This table holds calculated minimum direct gaps for 15 crystals that contain oxygen. The method is HSE06, and the program is VASP 6.6.1. Structures were relaxed beforehand with PBEsol. Mean atomic masses are fixed by the formulas and need no calculation.

| crystal | structure | minimum direct gap (eV) | mean atomic mass (u) |
|---|---|---|---|
| CsYO2 | P6_3/mmc | 4.529 | 63 |
| CeO2 | fluorite | 3.745 | 57 |
| W3MoO12 | P4mm | 1.311 | 52 |
| YCuO2 | P6_3/mmc | 4.292 | 46 |
| ZrO2 | Pnma | 5.998 | 41 |
| BaTiFe2O6 | R3 | 3.060 | 39 |
| K2TaPO6 | Fm-3m | 4.377 | 39 |
| ScGaCu2O4 | P312 | 3.080 | 38 |
| NiO | P4_2/mmc | 2.300 | 37 |
| TiGe2O6 | C2/c | 4.982 | 32 |
| AlCuO2 | Pna2_1 | 2.147 | 31 |
| TiO2 | fluorite | 3.367 | 27 |
| Al2O3 | R-3 | 7.789 | 20 |
| Mg6SiO8 | P6_3mc | 1.880 | 20 |
| MgCO3 | R-3c | 7.636 | 17 |

Sorting by minimum direct gap leaves the mean atomic mass without a clear pattern. The largest minimum direct gap belongs to Al2O3 (7.789 eV), the smallest to W3MoO12 (1.311 eV).